The table below lists the ionisation energy and band gap of 11 films that contain indium, calculated with HSE06 in VASP 6.6.1. The crystal structures were relaxed with r2SCAN before these calculations.

```
crystal	crystal structure	film	ionisation energy (eV)	band gap (eV)
Al3InN4(010)	Cm	6.4 Å	6.27	2.9
ScIn2N3(100)	Cmc2_1	16.0 Å	6.11	2.2
In3P2N(11-20)	P3m1	7.9 Å	5.72	1.5
InCuSe2(110)	I-42d	8.2 Å	5.69	1.6
GaIn4As5(11-20)	R3m	8.5 Å	5.31	1.5
In2AsP(001)	P2_13	11.1 Å	5.27	1.1
GaIn2Sb3(100)	Imm2	4.5 Å	5.20	1.7
In3SbAsP(100)	Imm2	10.9 Å	5.03	1.1
In3Sb2As(010)	Imm2	13.5 Å	4.95	0.9
InBiTe2(11-20)	R-3m	9.0 Å	4.31	0.6
ScInN2(110)	P4/mmm	6.8 Å	4.13	0.6
```

In general, where the band gap is larger, the ionisation energy is higher too, with some exceptions. It does not hold for GaIn2Sb3(100) and In3P2N(11-20). Here the crystal with the larger band gap, GaIn2Sb3(100) (1.7 eV against 1.5 eV), is also the one whose ionisation energy is lower (5.20 eV against 5.72 eV). The highest ionisation energy belongs to Al3InN4(010), and the lowest to ScInN2(110).